For 8 crystals that contain gallium, the maximum zone-centre phonon frequency without LO shift, minimum optical phonon frequency, mean nearest-neighbour distance and formation energy were calculated with PBE, using CP2K 2026.2, and are given in the following table.

| crystal | structure | max. phonon at Γ, no LO shift (cm⁻¹) | min. optical phonon at Γ (cm⁻¹) | mean nearest-neighbour distance (Å) | formation energy (eV/atom) |
|---|---|---|---|---|---|
| AlGaCo | half-Heusler | 280.8 | 203.8 | 2.4546 | -0.180 |
| ScGaAsN | P3m1 | 518.1 | 135.0 | 2.1439 | -0.886 |
| TaGaC2 | R3m | 768.5 | 121.5 | 2.0228 | 0.225 |
| Ga2Co | P4/mmm | 243.4 | 110.4 | 2.5140 | -0.189 |
| AlGa2As2N | I-4m2 | 442.1 | 83.3 | 2.2796 | -0.172 |
| GaAuSi | half-Heusler | 193.5 | 82.3 | 2.6401 | 0.072 |
| GaIn3Sb4 | P-43m | 167.2 | -82.8 | 2.7914 | -0.142 |
| Ti2AlGa | Cmmm | 332.5 | -83.9 | 2.8079 | -0.448 |

Crystals with a higher minimum optical phonon frequency tend to have a smaller mean nearest-neighbour distance. Of AlGaCo and TaGaC2, it is AlGaCo that has the higher minimum optical phonon frequency (203.8 cm⁻¹, against 121.5 cm⁻¹ for TaGaC2). Its mean nearest-neighbour distance, however, is larger: 2.4546 Å against 2.0228 Å. In the table, negative frequencies denote imaginary modes. Their presence shows that the structure is not stable in the form considered.